Calculated density, volume per atom and formation energy for crystals that contain lanthanum

This table collects calculated density, volume per atom and formation energy for 8 crystals that contain lanthanum, obtained with SevenNet-l3i5 in SevenNet.

```
crystal,structure,density (g/cm³),volume per atom (Å³),formation energy (eV/atom)
LaB6,Pm-3m,4.7,10.25,-0.570
La2Se2O,Pnma,5.9,25.64,-2.582
KLaHf2O6,I-42m,7.6,13.83,-3.281
La6ZnPbC2,P4/mmm,6.5,28.70,-0.316
LaSc3B4O12,R32,3.7,11.40,-3.058
KNaLa2Sn4O12,Pmm2,6.2,13.58,-2.119
LaIn2BO6,R32,6.0,13.10,-1.929
LaSn3,Cu3Au type,7.4,27.87,-0.580
```

Among these crystals, the density is highest for KLaHf2O6 (7.6 g/cm³) and lowest for LaSc3B4O12 (3.7 g/cm³). Crystals with a larger volume per atom mostly have a higher density as well.

The tendency does not hold for La2Se2O and KNaLa2Sn4O12. Although the volume per atom of La2Se2O is larger (25.64 Å³ against 13.58 Å³), its density is lower (5.9 g/cm³ against 6.2 g/cm³). Likewise, La6ZnPbC2 has a larger volume per atom than KLaHf2O6 (28.70 Å³ and 13.83 Å³), while its density is lower, with 6.5 g/cm³ compared with 7.6 g/cm³. The density is calculated as the mean atomic mass divided by the volume per atom, then multiplied by 1.6605 to convert from u per Å³ to g/cm³.